Crystals that contain oxygen and their band gaps

This table holds the band gaps of 12 crystals that contain oxygen. The numbers come from PBE0@PBE calculations run in GPAW. Before these calculations, the structures were relaxed with a different method, PBE. The mean atomic mass is not a calculated result. It follows from the formula.

```
crystal             band gap (eV)  mean atomic mass (u)
TaPb2BiO6 (Amm2)             3.43                    90
ZnSnO3 (R-3)                 3.80                    46
Nb2O5 (Cmmm)                 4.06                    38
TaNbO5 (C2/m)                4.32                    51
YGa3O6 (R3)                  4.97                    39
YInGe2O7 (C2)                5.20                    42
SnSiO4 (C222_1)              5.53                    35
MgO (P6_3mc)                 5.78                    20
KLaHf2O6 (Pmm2)              6.37                    63
Al2O3 (R3m)                  6.39                    20
Na2AlInSi4O12 (C2)           6.79                    25
Al3GaO6 (R-3)                7.11                    25
```

TaPb2BiO6 has the smallest band gap of all entries. Al3GaO6 has the largest band gap. Crystals with a higher mean atomic mass tend to have a smaller band gap. Not all crystals follow it. KLaHf2O6 has a higher mean atomic mass than Nb2O5, 63 u versus 38 u. Its band gap, however, is larger: 6.37 eV versus 4.06 eV. Take the 3 crystals that contain aluminium. On average, their band gap is 6.76 eV. The other crystals average 4.83 eV.